On the density and formation energy of crystals that contain aluminium

Calculations with MACE-MPA-0+D3(BJ) in MACE 0.3.16 yield the density and formation energy of 19 crystals that contain aluminium, which the table collects. The mean atomic mass is not a result of the calculations but follows directly from the formula.

```
crystal	structure	mean atomic mass (u)	density (g/cm³)	formation energy (eV/atom)
BaHfAl2O6	I-42m	46.58	7.109	-3.13
AlIn5N6	P31m	57.09	6.440	-0.29
La3YAl4O12	Im-3m	40.28	6.262	-3.55
AlGa7N8	Cm	39.19	5.760	-0.75
AlGaCu2O4	C2/m	35.97	5.627	-1.84
LaScAl2O6	R32	33.38	5.382	-3.46
AlGa4InSb6	Cm	95.94	5.373	-0.09
Al2GaInN4	Pmm2	36.82	5.189	-0.91
AlGa2As3	P3m1	65.20	4.745	-0.36
Al2Ga4Sb3P3	P-4m2	65.92	4.557	-0.23
AlIn3P4	P3m1	61.92	4.218	-0.25
Al2SbAs	P3m1	62.66	4.075	-0.22
YAl2N3	P3m1	30.82	3.976	-1.29
Al2Ga9InSe3S9	P31m	55.07	3.929	-0.72
Al2GeO5	Pnma	25.82	3.844	-2.72
Al2O3	Ia-3	20.39	3.833	-3.24
Li2AlGaO4	Pc	21.82	3.429	-2.58
Al3As2P	Imm2	43.63	3.318	-0.48
AlB3AsN3	Pmm2	22.04	3.069	-0.45
```

A higher mean atomic mass is, for the most part, accompanied by a higher formation energy. BaHfAl2O6 and AlB3AsN3 depart from this pattern. The mean atomic mass is higher for BaHfAl2O6 (46.58 u) than for AlB3AsN3 (22.04 u), yet the formation energy of BaHfAl2O6, at −3.13 eV/atom, is lower than the −0.45 eV/atom found for AlB3AsN3.